Computed maximum shift of a host atom and outward shift of the neighbours for a set of point defects in crystals that contain tellurium

The following table gathers calculated values of the maximum shift of a host atom and outward shift of the neighbours for 7 point defects in crystals that contain tellurium. All of them come from PBEsol calculations carried out in GPAW.

| crystal | crystal structure | defect | max. shift of a host atom (Å) | mean outward shift of neighbours (Å) |
|---|---|---|---|---|
| ZnCdTe2 | P3m1 | Cd-on-Zn antisite, cell of 36 atoms | 0.14 | 0.135 |
| KNaLi2Te2 | Pmma | Li vacancy, cell of 23 atoms | 0.15 | 0.031 |
| BiSbTe2S | – | Sb-on-Te antisite (next to 2 Bi and 1 Sb), sheet, cell of 20 atoms | 0.17 | −0.080 |
| Ge4SnTe5 | Cm | Ge-on-Te antisite (site 4 of 5), cell of 30 atoms | 0.32 | −0.253 |
| Ge2TeS | Pm | Ge-on-S antisite, cell of 32 atoms | 0.33 | −0.091 |
| GeSb2Te4 | – | Te vacancy (next to 6 Sb), sheet, cell of 27 atoms | 0.39 | −0.168 |
| LiInTe2 | P3m1 | Li vacancy, cell of 35 atoms | 0.40 | −0.316 |

The outward shift of the neighbours and the maximum shift of a host atom broadly run against each other: where the outward shift of the neighbours is larger, the maximum shift of a host atom is usually smaller. The tendency breaks down for the Ge-on-S antisite in Ge2TeS and the Ge-on-Te antisite in Ge4SnTe5: the Ge-on-S antisite in Ge2TeS has the larger outward shift of the neighbours of the two (−0.091 Å against −0.253 Å), yet its maximum shift of a host atom (0.33 Å) is larger than that of the Ge-on-Te antisite in Ge4SnTe5 (0.32 Å). Of the crystals in the table, the Cd-on-Zn antisite in ZnCdTe2 has the largest outward shift of the neighbours, at 0.135 Å, and the Li vacancy in LiInTe2 the smallest, at −0.316 Å.